## Values of mean nearest-neighbour distance, Poisson's ratio and transverse speed of sound calculated for crystals that contain yttrium

For 16 crystals that contain yttrium, the mean nearest-neighbour distance, Poisson's ratio and transverse speed of sound given below were calculated with PBEsol in GPAW.

| crystal | mean nearest-neighbour distance (Å) | Poisson's ratio | transverse speed of sound (km/s) |
|---|---|---|---|
| YPb3 (Cu3Au type) | 3.392 | 0.3946 | 1.10 |
| LaYO3 (P3m1) | 2.305 | 0.3641 | 2.52 |
| YSe (rock salt) | 2.842 | 0.3248 | 2.40 |
| YNi3 (Cu3Au type) | 2.683 | 0.3108 | 2.71 |
| LuYP2O8 (I-4m2) | 1.675 | 0.3066 | 3.55 |
| Y3ScCu4 (Im-3m) | 2.924 | 0.3011 | 2.47 |
| LuYOs4Si4 (Cmmm) | 2.530 | 0.2990 | 2.74 |
| YPdBi (half-Heusler) | 2.868 | 0.2946 | 2.15 |
| YZn (CsCl type) | 3.047 | 0.2758 | 2.45 |
| K2Y2SO3 (Pm) | 2.451 | 0.2647 | 3.06 |
| Ba2YTaO6 (Fm-3m) | 2.214 | 0.2601 | 3.49 |
| Y4Bi3As (Pm-3m) | 3.061 | 0.2525 | 2.24 |
| Y3ScNi4Bi4 (P-43m) | 2.722 | 0.2472 | 2.51 |
| YNiBi (half-Heusler) | 2.765 | 0.2457 | 2.48 |
| Y4BiAs3 (Pm-3m) | 2.940 | 0.2361 | 2.75 |
| Y6GaInC2 (Fm-3m) | 2.617 | 0.1826 | 3.52 |

YPb3 has the largest mean nearest-neighbour distance in the table, at 3.392 Å, and LuYP2O8 the smallest, at 1.675 Å. Ordered by mean nearest-neighbour distance, the crystals fall roughly into the reverse order of transverse speed of sound. Compared with Y3ScNi4Bi4, Y4BiAs3 has a larger mean nearest-neighbour distance (2.940 Å against 2.722 Å) but a higher transverse speed of sound (2.75 km/s against 2.51 km/s), contrary to the trend. A further exception is YZn, which has a larger mean nearest-neighbour distance than YPdBi (3.047 Å against 2.868 Å) but a higher transverse speed of sound (2.45 km/s against 2.15 km/s).